This table gives the effective electron mass, effective hole mass and minimum direct gap of 7 crystals that contain oxygen, as obtained from PBEsol+D3(BJ) calculations carried out in GPAW. The crystal structures used here had been relaxed beforehand with PBE. Unlike the other columns, the mean atomic mass does not come from the calculations but simply from the formula.

```
crystal	structure	mean atomic mass (u)	electron mass (mₑ)	hole mass (mₑ)	minimum direct gap (eV)
MgZnCd2O4	Pm	47.31	0.12	0.325	0.42
AlGaIn2O6	P-6m2	42.23	0.22	1.822	1.84
MgZnGa4O8	F-43m	35.47	0.24	2.141	2.68
KBe2BCl2O3	R32	20.76	0.49	2.071	5.57
BaO2	I4/mmm	56.44	0.56	3.070	2.11
Au2BiAsO8	C2	67.15	1.46	4.210	1.19
Au2AsPO8	C2	52.32	2.95	2.533	1.66
```

In most cases, a larger effective electron mass goes together with a larger effective hole mass. A comparison of KBe2BCl2O3 with MgZnGa4O8 runs against this tendency: KBe2BCl2O3 has a larger effective electron mass (0.49 mₑ against 0.24 mₑ), and yet its effective hole mass, 2.071 mₑ, is smaller than the 2.141 mₑ of MgZnGa4O8. The largest effective electron mass in the table belongs to Au2AsPO8, with 2.95 mₑ, and the smallest effective electron mass to MgZnCd2O4, with 0.12 mₑ.